**Worked example: mean nearest-neighbour distance and formation energy of crystals that contain potassium**

In this exercise we work with 8 crystals that contain potassium, whose mean nearest-neighbour distance and formation energy were computed at the MACE-MPA-0+D3(BJ) level in MACE 0.3.16. Mean atomic masses need no calculation of this kind, since they follow from the formula.

```
crystal	structure	mean nearest-neighbour distance (Å)	mean atomic mass (u)	formation energy (eV/atom)
KYTi2O6	I-42m	2.064	32	-3.1879
KGaSnO4	P6_3	2.013	42	-1.8699
K3SbO4	P2/c	2.236	38	-1.7998
KScTi2O6	P4/mmm	2.060	28	-3.0087
KTaO3	R3m	2.170	54	-2.8893
KLaHf2O6	Amm2	2.190	63	-3.5367
KNaLi2Te2	Pmma	2.934	55	-1.0574
RbK5Br6	C2/m	3.266	63	-2.0218
```

Mean nearest-neighbour distance and mean atomic mass tend to move together here, a larger mean nearest-neighbour distance mostly coming with a higher mean atomic mass. Against the tendency, KYTi2O6 combines a larger mean nearest-neighbour distance than KGaSnO4 (2.064 Å against 2.013 Å) with a mean atomic mass that is lower (32 u against 42 u). At the top of the range stands RbK5Br6, with a mean nearest-neighbour distance of 3.266 Å. At the bottom stands KGaSnO4, with 2.013 Å.